**Young's modulus and elastic constant C33 results for crystals of space group R-3m**

For 8 crystals of space group R-3m, the Young's modulus and elastic constant C33 were calculated at the PET-OMAD-S level in UPET 0.3.1. The results are tabulated below. The mean atomic mass was not a result of the calculations. It followed from the chemical formula.

| crystal | Young's modulus (GPa) | mean atomic mass (u) | C33 (GPa) |
|---|---|---|---|
| Sr2InTlCd4 | 25.15 | 118 | 57 |
| Sr2BIN2 | 32.49 | 57 | 70 |
| Ba2PI | 34.60 | 108 | 34 |
| Pb2TeS | 60.01 | 144 | 64 |
| ScAuO2 | 106.16 | 68 | 374 |
| LiGaO2 | 189.50 | 27 | 218 |
| TiB12C2 | 383.40 | 13 | 486 |
| Si2Ge3SnN8 | 421.80 | 36 | 517 |

A higher Young's modulus mostly went together with a higher elastic constant C33. Ba2PI and Sr2InTlCd4 went against this trend. Ba2PI had the higher Young's modulus of the two (34.60 GPa against 25.15 GPa), yet its elastic constant C33 was lower: 34 GPa against 57 GPa. The highest Young's modulus in the table belonged to Si2Ge3SnN8, at 421.80 GPa, and the lowest to Sr2InTlCd4, at 25.15 GPa.